# Calculated values: minimum direct gaps of crystals that contain tin

Calculation setup: PBEsol, code GPAW with local orbitals. The table gives minimum direct gaps for 8 crystals that contain tin. The structures had been relaxed with r2SCAN beforehand. The mean atomic mass is not a calculated result. It follows directly from the formula.

```
crystal       structure  mean atomic mass (u)  minimum direct gap (eV)
Si7Sn             I-42m                    39                    0.592
K2GeSnCl6            Pm                    48                    3.129
Si5Ge6Sn             Cm                    58                    0.305
ZrGeSn2Se4S4         C2                    70                    1.242
SiSn           wurtzite                    73                    0.177
Sn4Se5S3             Cm                    80                    0.419
K2GeSnI6             Pm                   103                    2.092
GeSn2Te2Se         P3m1                   107                    0.424
```

Knowing the mean atomic mass of a crystal here tells you little about its minimum direct gap. For the 3 entries that contain silicon, the average minimum direct gap comes to 0.358 eV, and for the remainder to 1.461 eV.